On the maximum zone-centre phonon frequency without LO shift, density and volume per atom of crystals of two elements

This section records the maximum zone-centre phonon frequency without LO shift, density and volume per atom calculated for 13 crystals of two elements. All values came from SCAN calculations carried out in VASP.

\begin{tabular}{lrrr}
\hline
crystal & max. phonon at Γ, no LO shift (cm⁻¹) & density (g/cm³) & volume per atom (Å³) \\
\hline
TaN (rock salt) & 376.57 & 15.4 & 10.525 \\
HfRu (CsCl type) & 165.23 & 14.1 & 16.433 \\
HfC (rock salt) & 420.89 & 12.9 & 12.281 \\
NbRu (CsCl type) & 134.10 & 10.2 & 15.715 \\
AlRu (CsCl type) & 338.04 & 8.2 & 13.016 \\
HgTe (zinc blende) & 91.94 & 8.0 & 34.166 \\
SnO2 (P4\_2/nmc) & 731.69 & 7.4 & 11.243 \\
AgBr (rock salt) & 74.91 & 6.5 & 23.905 \\
CrC (rock salt) & 466.23 & 6.4 & 8.286 \\
InAs (zinc blende) & 207.52 & 5.6 & 28.220 \\
CoSi2 (fluorite) & 349.49 & 5.1 & 12.405 \\
AgCl (wurtzite) & 233.47 & 4.5 & 26.364 \\
AlN (rock salt) & 470.78 & 4.2 & 8.164 \\
\hline
\end{tabular}

The maximum zone-centre phonon frequency without LO shift and the volume per atom generally moved in opposite directions: a higher maximum zone-centre phonon frequency without LO shift mostly went with a smaller volume per atom. One exception was AgCl, whose maximum zone-centre phonon frequency without LO shift of 233.47 cm⁻¹ was higher than the 134.10 cm⁻¹ of NbRu, while its volume per atom, 26.364 Å³, was larger than that of NbRu, 15.715 Å³. Of the crystals in the table, SnO2 had the highest maximum zone-centre phonon frequency without LO shift, at 731.69 cm⁻¹, and AgBr the lowest, at 74.91 cm⁻¹.